For 11 point defects in crystals that contain antimony, we calculated the substitution energy, distance to the site's neighbours and change in volume per atom with r2SCAN, using the unnamed code. The results are collected in the table below.

```
crystal       crystal structure                      defect  substitution energy (eV)  mean distance to neighbours (Å)  change in volume (%)
AgSbS                      Pnma   O-doped, cell of 24 atoms                     -0.43                             2.26                -3.089
CoSbS                     P2_13   P-doped, cell of 48 atoms                      1.02                             2.37                -0.121
SrZn2Sb2                  P-3m1  Ge-doped, cell of 30 atoms                      0.85                             2.52                -1.623
Ga6In2Sb3As5               P3m1   S-doped, cell of 48 atoms                      0.39                             2.53                 0.369
BaSb2O6                   P-31m  Ca-doped, cell of 54 atoms                      0.72                             2.58                -2.231
Al2InSb3                     Cm  Ge-doped, cell of 24 atoms                      1.30                             2.75                 0.712
In2SbAs                    P3m1  Sn-doped, cell of 36 atoms                      0.95                             2.77                -0.049
KCdSb                    P4/nmm  Ge-doped, cell of 24 atoms                      1.25                             2.81                -1.682
La2Zn2SbAsO2               P4mm  Cd-doped, cell of 32 atoms                      0.29                             2.86                 1.123
LaZnSbS                  P4/nmm  Sr-doped, cell of 32 atoms                      1.44                             2.89                 0.898
La4BiSb                    I4mm  Sn-doped, cell of 30 atoms                      1.01                             3.41                 0.410
```

Cd-doped La2Zn2SbAsO2 has the largest change in volume per atom in the table, 1.123 %, and O-doped AgSbS the smallest, -3.089 %. As a rule, the distance to the site's neighbours tends to be larger where the change in volume per atom is larger. Against the tendency, the distance to the site's neighbours of S-doped Ga6In2Sb3As5 is smaller than that of Ge-doped KCdSb (2.53 Å against 2.81 Å), even though S-doped Ga6In2Sb3As5 has the larger change in volume per atom (0.369 % against -1.682 %). The mean change in volume per atom is 0.810 % among the 3 crystals that contain lanthanum and -0.964 % among all others.

The defects are neutral, and their energies are for atoms exchanged with the pure elements.